Calculations with HSE06@PBE, performed in GPAW, provide the ionisation energy, electron affinity and minimum direct gap of the 6 sheets that contain iodine shown below. The calculations start from structures previously relaxed with r2SCAN+D3(BJ).

| crystal | form | ionisation energy (eV) | electron affinity (eV) | minimum direct gap (eV) |
|---|---|---|---|---|
| ZnI2 | 2 layers | 6.6 | 3.0 | 3.585 |
| Cd2I3Cl | 3 layers | 6.9 | 4.0 | 2.891 |
| PbI2 | single layer | 6.8 | 3.6 | 3.588 |
| CdI2 | 2 layers | 6.9 | 3.7 | 3.401 |
| BiI3 | single layer | 7.0 | 3.7 | 3.483 |
| BiSbI6 | 3 layers | 6.5 | 3.8 | 2.636 |

The largest electron affinity belongs to Cd2I3Cl (4.0 eV), the smallest to ZnI2 (3.0 eV). A larger minimum direct gap tends to go with a smaller electron affinity, although the relation is not strict. Compared with BiSbI6, Cd2I3Cl has a larger minimum direct gap (2.891 eV versus 2.636 eV) but a larger electron affinity (4.0 eV versus 3.8 eV), contrary to the general pattern.